This table covers density and mean nearest-neighbour distance for 13 crystals that contain nitrogen. The numbers come from calculations. They were run in UPET with PET-MAD-S 1.6. The atomic mass values are not results of the calculations. They follow from the composition in the formula.

| crystal | mean atomic mass (u) | density (g/cm³) | mean nearest-neighbour distance (Å) |
|---|---|---|---|
| ScInN2 (P-1) | 46.9 | 6.5 | 2.259 |
| B8PN7 (Pm) | 13.5 | 3.4 | 1.577 |
| YAl3N4 (Pmmm) | 28.2 | 4.7 | 2.071 |
| Ca3AsN (Pnma) | 41.8 | 3.3 | 2.526 |
| CdN4 (C2/m) | 33.7 | 5.1 | 1.520 |
| AlIn2AsN4 (I-42m) | 48.4 | 5.8 | 1.997 |
| YAl2N3 (P-3m1) | 30.8 | 5.0 | 2.141 |
| ZnSnN2 (P-6m2) | 53.0 | 6.9 | 2.104 |
| Al4GaInN6 (Cm) | 31.4 | 4.6 | 1.909 |
| Ga5AsP2N2 (R3m) | 51.3 | 5.0 | 2.129 |
| Hf2CN (P4/mmm) | 95.7 | 13.2 | 2.291 |
| GaIn3N4 (Cm) | 58.8 | 6.8 | 2.051 |
| InBi3N4 (Pm-3m) | 99.7 | 10.6 | 2.502 |

The mean atomic mass tends to follow the density. Crystals whose density is higher mostly have a mean atomic mass that is higher. An exception is YAl3N4 compared with Ca3AsN. Its density is higher: 4.7 g/cm³ versus 3.3 g/cm³. Its mean atomic mass is lower: 28.2 u versus 41.8 u. Ca3AsN has the heavier atoms. Yet it is the less dense of the two. The reason is volume. Each atom of Ca3AsN takes up 21.3 Å³, against 10.0 Å³ for YAl3N4. Density is mean atomic mass over volume per atom. The extra volume more than makes up for the extra mass. Hf2CN has the highest density in the table, at 13.2 g/cm³. Ca3AsN has the lowest, at 3.3 g/cm³.